For 10 crystals that contain zirconium, the table gives minimum optical phonon frequency and mean nearest-neighbour distance. The values come from MACE-MPA-0 calculations that I run in MACE 0.3.16.

```
crystal	structure	min. optical phonon at Γ (cm⁻¹)	mean nearest-neighbour distance (Å)
ZrTiN2O	Cc	147	1.973
ZrTiN2O	Cm	-146	2.058
ZrTiSn2O6	Fm-3m	-208	2.159
Zr2Ti2NbN5	C2/m	99	2.168
Zr3Ti3C4	P3m1	-43	2.186
ZrHf2WN4	P3m1	70	2.238
ZrSnS4	Imma	50	2.585
Sr3Zr2Te3S4	I4mm	-27	2.732
ZrPb2	Cmcm	31	3.116
Zr2Cd	I4/mmm	96	3.148
```

ZrTiN2O (Cc) has the smallest mean nearest-neighbour distance, 1.973 Å, and Zr2Cd the largest, 3.148 Å. The minimum optical phonon frequency tells you little about the mean nearest-neighbour distance here. The two show no clear link in this table.

Keep in mind that the table gives imaginary phonon frequencies as negative values. A structure with such a frequency is not stable in this form.